Calculations with rev-vdW-DF2 in VASP gave the mean nearest-neighbour distance and maximum atomic spin moment of 8 crystals that contain niobium. The table shows the results. The column for mean atomic mass does not come from the calculations. It is taken from the formula. These calculations do not show whether all of these crystals can be made. Some exist only on paper.

```
crystal     structure  mean atomic mass (u)  mean nearest-neighbour distance (Å)  max. spin moment of an atom (μB)
NbMnI6          P-31m                 113.7                               2.8039                              4.05
TaNbCr2Se8         Pm                  84.1                               2.5164                              2.55
NbCrSe4        Pmn2_1                  76.8                               2.5148                              2.44
NbVSe2S2         P3m1                  61.0                               2.4602                              0.73
NbReMo2S8        P3m1                  60.6                               2.4227                              0.28
NbMnS4           Amm2                  46.0                               2.3840                              2.34
NbFeSe2O2        P2/m                  56.4                               2.1591                              2.85
HfNbCr2N2        P4mm                  67.2                               2.0968                              0.00
```

- In this table, the mean nearest-neighbour distance of NbMnI6 is the largest, at 2.8039 Å. That of HfNbCr2N2 is the smallest, at 2.0968 Å.
- There is a trend between the mean atomic mass and the mean nearest-neighbour distance. Crystals with a higher mean atomic mass mostly show a larger mean nearest-neighbour distance.
- HfNbCr2N2 and NbReMo2S8 go against this trend. HfNbCr2N2 has the higher mean atomic mass of the two, 67.2 u against 60.6 u. Yet its mean nearest-neighbour distance is smaller: 2.0968 Å against 2.4227 Å.